### Density of states near the Fermi level and defect formation energy for a set of point defects in crystals that contain copper

The table below lists the density of states near the Fermi level and defect formation energy of 9 point defects in crystals that contain copper, all calculated with PBE in VASP.

| crystal | crystal structure | defect | DOS within 0.4 eV of the Fermi level (states/eV per atom) | defect formation energy (eV) |
|---|---|---|---|---|
| Fe2Ni2CuAu | Pm | Cu-on-Ni antisite (next to 2 Au, 1 Cu, 3 Fe and 6 Ni), cell of 36 atoms | 0.9 | 0.192 |
| LiZrNbCu | Pmm2 | Zr-on-Li antisite (next to 2 Cu, 2 Li, 6 Nb and 1 Zr), cell of 32 atoms | 0.9 | 0.297 |
| Co2Cu2SbAs | P4mm | Cu vacancy (next to 4 As, 4 Co and 1 Sb), cell of 23 atoms | 0.7 | -0.047 |
| CuS | P6_3/mmc | Cu vacancy (3-fold site), cell of 35 atoms | 0.4 | 0.360 |
| CuAg5Sn2 | Pmm2 | Sn vacancy (site 1 of 2), cell of 31 atoms | 0.3 | 1.104 |
| CuAu6 | R-3m | Au-on-Cu antisite, cell of 28 atoms | 0.3 | 0.049 |
| AlCu | C2/m | Al-on-Cu antisite (site 1 of 3), cell of 30 atoms | 0.2 | 0.524 |
| Sr2CuO3 | Immm | Sr interstitial, cell of 31 atoms | 0.2 | 2.800 |
| CuSnPF | P4/mmm | P vacancy, cell of 31 atoms | 0.2 | 0.933 |

Of all entries, the Sr interstitial in Sr2CuO3 shows the highest defect formation energy and the Cu vacancy in Co2Cu2SbAs the lowest. The defect formation energy and the density of states near the Fermi level broadly move in opposite directions: where the defect formation energy is higher, the density of states near the Fermi level is usually lower. An example of an exception is provided by the Zr-on-Li antisite in LiZrNbCu and the Au-on-Cu antisite in CuAu6. The defect formation energy is higher for the Zr-on-Li antisite in LiZrNbCu (0.297 eV) than for the Au-on-Cu antisite in CuAu6 (0.049 eV), but the density of states near the Fermi level is higher for the Zr-on-Li antisite in LiZrNbCu, at 0.9 states/eV per atom against 0.3 states/eV per atom. The defect energies are for neutral defects, with atoms exchanged with the pure elements.